**Band gap, effective electron mass and density of crystals that contain oxygen**

Calculations with LDA in SIESTA give the band gap, effective electron mass and density shown here. The set holds 9 crystals that contain oxygen.

```
crystal            band gap (eV)  electron mass (mₑ)  density (g/cm³)
HfTiO4 (I4_1md)            2.355                 1.1             7.25
Zr2HfTiO8 (Pm)             3.364                 1.0             3.84
Ca2SiO4 (I4/mmm)           4.223                 0.6             3.98
BaSrZr2O6 (Pmm2)           3.165                 0.5             5.96
TaPb2BiO6 (Pmm2)           1.141                 0.5             9.25
KBaZrNbO6 (F-43m)          2.212                 0.5             5.66
AlInO3 (R32)               2.540                 0.3             6.07
ZnSnO3 (R32)               1.107                 0.2             6.89
ZrPbSeO2 (P4/mmm)          0.971                 0.1             7.46
```

Crystals with a larger band gap mostly have a lower density. The trend is not strict. Take AlInO3 and KBaZrNbO6. AlInO3 has the larger band gap, 2.540 eV against 2.212 eV. But its density is higher, 6.07 g/cm³ against 5.66 g/cm³. The largest band gap belongs to Ca2SiO4 (4.223 eV). The smallest band gap belongs to ZrPbSeO2 (0.971 eV). A known pattern: band gaps from LDA are usually smaller than in measurements.